Results for films with (001) faces, electron affinity, ionisation energy and band gap

The table lists the electron affinity, ionisation energy and band gap of 7 films with (001) faces. All values were calculated with revPBE in SIESTA. The crystal structures were relaxed beforehand with PBEsol. This is a different method.

```
crystal,crystal structure,film,electron affinity (eV),ionisation energy (eV),band gap (eV)
YScInN3(001),–,"10 Å, Y at the surface",1.6,2.34,0.702
Sc2InN3(001),–,"10 Å, Sc at the surface",2.5,3.32,0.802
SiGeO4(001),P-42_1m,16.7 Å,5.2,6.08,0.895
MgSiO3(001),C2/m,5.5 Å,3.3,6.21,2.946
SnO2(001),rutile,6.4 Å,5.7,6.50,0.794
ZrO2(001),P2_1/c,5.2 Å,2.7,6.67,3.969
TiGe2O6(001),C2,17.3 Å,4.5,8.10,3.612
```

The ionisation energy ranges from 2.34 eV for YScInN3(001) to 8.10 eV for TiGe2O6(001). Crystals with a higher ionisation energy mostly have a larger band gap as well. This is a tendency, not a strict rule. Against this tendency, the band gap of SnO2(001) (0.794 eV) is smaller than that of SiGeO4(001) (0.895 eV), although SnO2(001) has a higher ionisation energy (6.50 eV against 6.08 eV).